Calculated density of states near the Fermi level, formation energy and lattice parameter a for crystals of space group R3m that contain carbon

We consider 9 crystals of space group R3m that contain carbon. Their density of states near the Fermi level, formation energy and lattice parameter a were computed in SIESTA 5.4.2 at the vdW-DF-cx level and are listed below.

| crystal | DOS within 0.2 eV of the Fermi level (states/eV per atom) | formation energy (eV/atom) | a (Å) |
|---|---|---|---|
| SnB4C2 | 0.2 | 0.744 | 2.7886 |
| Si3GeSnC3 | 0.2 | 0.011 | 3.1052 |
| Si3SnPbC3 | 0.2 | 0.011 | 3.1482 |
| TaSi3SnC3 | 0.4 | 0.122 | 3.0984 |
| In4SnC2 | 0.3 | 0.743 | 3.5983 |
| Al4SnC2 | 0.2 | 0.095 | 3.2692 |
| TaSiC2 | 0.4 | 0.059 | 3.2090 |
| HfSi3SnC3 | 0.3 | 0.020 | 3.1300 |
| SiSn3C | 0.2 | 0.540 | 3.7178 |

The table gives no sign of a clear link between the lattice parameter a and the formation energy. Of all entries, SiSn3C has the largest lattice parameter a (3.7178 Å). At the other end stands SnB4C2, with 2.7886 Å.